What follows is a table of 10 crystals that contain indium. The mean nearest-neighbour distance, formation energy and density in it were calculated at the MACE-MPA-0 level with MACE.

| crystal | structure | mean nearest-neighbour distance (Å) | formation energy (eV/atom) | density (g/cm³) |
|---|---|---|---|---|
| Ga3InAsP3 | Cm | 2.416 | -0.36 | 4.5 |
| AlGa3InAs5 | C2 | 2.509 | -0.34 | 4.9 |
| Al2GaIn9As12 | Cm | 2.599 | -0.27 | 5.1 |
| AlIn3Sb3P | Pmm2 | 2.644 | -0.15 | 5.1 |
| Al3InAs4 | I4/mmm | 2.641 | -0.13 | 5.2 |
| ScIn2BN4 | Cm | 1.847 | -0.34 | 5.5 |
| Sc2InN3 | Pmmm | 2.270 | -1.19 | 5.7 |
| AlIn2N3 | P3m1 | 2.048 | -0.37 | 5.8 |
| InAuTe2 | R3m | 2.771 | -0.25 | 6.6 |
| Hf2InC | P6_3/mmc | 2.492 | -0.75 | 11.3 |

As a rough rule, crystals with a higher formation energy here also tend to have a larger mean nearest-neighbour distance, though not in every case. Compare ScIn2BN4 with Hf2InC. Although ScIn2BN4 has the higher formation energy, -0.34 eV/atom against -0.75 eV/atom, its mean nearest-neighbour distance of 1.847 Å is smaller than that of Hf2InC, 2.492 Å. We see the same kind of exception with Al3InAs4 and InAuTe2. Although the formation energy of Al3InAs4 is higher (-0.13 eV/atom against -0.25 eV/atom), its mean nearest-neighbour distance is smaller: 2.641 Å for Al3InAs4 versus 2.771 Å for InAuTe2. The mean formation energy is -0.25 eV/atom for the 5 crystals that contain aluminium and -0.58 eV/atom for all the others.